We calculate product of resistivity and mean free path, Drude plasma energy and volume per atom for 9 crystals with the Heusler structure with PBEsol, running the unnamed code, and list the results below.

```
crystal,resistivity × mean free path (×10⁻¹⁶ Ω m²),Drude plasma energy (eV),volume per atom (Å³)
TaNbAl2,7.011,5.94,16.361
TiAlRu2,8.148,4.88,13.673
TiTa2W,4.287,7.84,16.661
TiTaMo2,4.978,7.91,15.831
TiTaRu2,9.395,5.07,14.825
ZrAlNi2,9.497,4.48,13.883
Al2NiRu,12.863,4.89,12.444
HfInCu2,12.275,5.49,15.734
VAlNi2,10.270,3.55,11.770
```

The volume per atom is largest for TiTa2W (16.661 Å³) and smallest for VAlNi2 (11.770 Å³). The Drude plasma energy and the volume per atom tend to rise together here: a higher Drude plasma energy usually comes with a larger volume per atom. Al2NiRu and ZrAlNi2 do not fit the tendency. With the higher Drude plasma energy (4.89 eV against 4.48 eV), Al2NiRu still has the smaller volume per atom (12.444 Å³ against 13.883 Å³). For the 3 entries that contain nickel, the mean volume per atom comes to 12.699 Å³. The other entries give 15.514 Å³.